## Crystals of space group P3m1: volume per atom and density

This table covers 11 crystals of space group P3m1. Its columns give the volume per atom and density, computed with PBE using VASP 6.6.1. The mean atomic mass is the exception among the columns. It follows from the formula alone.

| crystal | volume per atom (Å³) | density (g/cm³) | mean atomic mass (u) |
|---|---|---|---|
| HfMoTe5 | 28.1 | 7.700 | 130.35 |
| Zn7O | 14.9 | 6.590 | 59.21 |
| In2PtSe5 | 26.9 | 6.331 | 102.45 |
| Cd2S | 26.4 | 5.382 | 85.63 |
| ZnSe7 | 24.9 | 5.151 | 77.27 |
| Ge5Sn | 26.0 | 5.129 | 80.31 |
| Ga3P | 20.8 | 4.795 | 60.04 |
| B3As2N | 11.4 | 4.769 | 32.71 |
| BeSe2 | 19.6 | 4.727 | 55.65 |
| Mg2SO | 17.2 | 2.330 | 24.17 |
| Mg5O | 19.9 | 1.908 | 22.92 |

The mean atomic mass and the volume per atom tend to move together. A higher mean atomic mass usually comes with a larger volume per atom. There can be exceptions. Not every pair follows this. For Zn7O, the mean atomic mass is 59.21 u, above the 22.92 u of Mg5O. But the volume per atom of Zn7O is 14.9 Å³, which is smaller than the 19.9 Å³ of Mg5O.